For 8 crystals that contain zinc, the elastic constant C33, band gap and elastic constant C13 were calculated with PBE in the unnamed plane-wave code. The results follow.

```
crystal     structure  C33 (GPa)  band gap (eV)  C13 (GPa)
MgZnS2         P4/mmm     135.98            0.0      51.44
MgZnSe2        P4/mmm     110.67            0.0      42.16
ZrZnAgC2        I-4m2     150.32            0.0      55.37
K4ZnBiAs          R3m      32.24            0.5       5.35
CaZnO2          P-6m2     186.12            0.8      65.02
ZnCdGeSnO6         R3      66.03            1.5      41.44
MgZnSeS          P3m1     102.17            1.7      34.69
Mg5ZnSe6           R3      73.78            2.3      31.80
```

At the two ends of the range in elastic constant C33 stand CaZnO2, with 186.12 GPa, and K4ZnBiAs, with 32.24 GPa. Crystals with a higher elastic constant C33 tend to have a higher elastic constant C13 as well. An exception is MgZnSeS. With a higher elastic constant C33 than ZnCdGeSnO6 (102.17 GPa and 66.03 GPa), it has the lower elastic constant C13 (34.69 GPa and 41.44 GPa).

Measured band gaps are usually larger than those obtained with PBE.